Computed volume per atom, formation energy and density for a set of crystals that contain zirconium

We begin with a table of 12 crystals that contain zirconium and their volume per atom, formation energy and density. The values come from calculations with PBEsol, carried out in VASP 6.6.1.

| crystal | structure | volume per atom (Å³) | formation energy (eV/atom) | density (g/cm³) |
|---|---|---|---|---|
| SrZrPd2Bi2 | R3m | 24.8 | -0.699 | 9.0 |
| Zr5AgSn3 | P6_3/mcm | 21.1 | -0.578 | 8.0 |
| ZrSi3O8 | P3 | 18.6 | -2.951 | 2.3 |
| Zr3Cu3AuPb2 | P-62m | 18.5 | -0.204 | 10.7 |
| ZrCuGe2 | P4/nmm | 16.1 | -0.564 | 7.7 |
| BaSrZrRuO6 | Pmmm | 13.3 | -2.630 | 6.4 |
| ZrSnO4 | I4_1/amd | 13.1 | -2.421 | 5.8 |
| ZrCoNi2Si4 | Pm | 13.0 | -0.560 | 6.1 |
| ScZrCo4 | F-43m | 12.9 | -0.378 | 8.0 |
| ZrHfCN | C2/m | 12.0 | -1.530 | 10.2 |
| Zr2W3MoN6 | Cm | 10.6 | -0.851 | 12.0 |
| ZrGe3O8 | Immm | 10.3 | -2.132 | 5.9 |

The volume per atom and the formation energy seem to vary independently of each other in this table. ZrSi3O8 and Zr3Cu3AuPb2 have nearly the same volume per atom (18.6 Å³ and 18.5 Å³), but clearly different formation energies: -2.951 eV/atom and -0.204 eV/atom.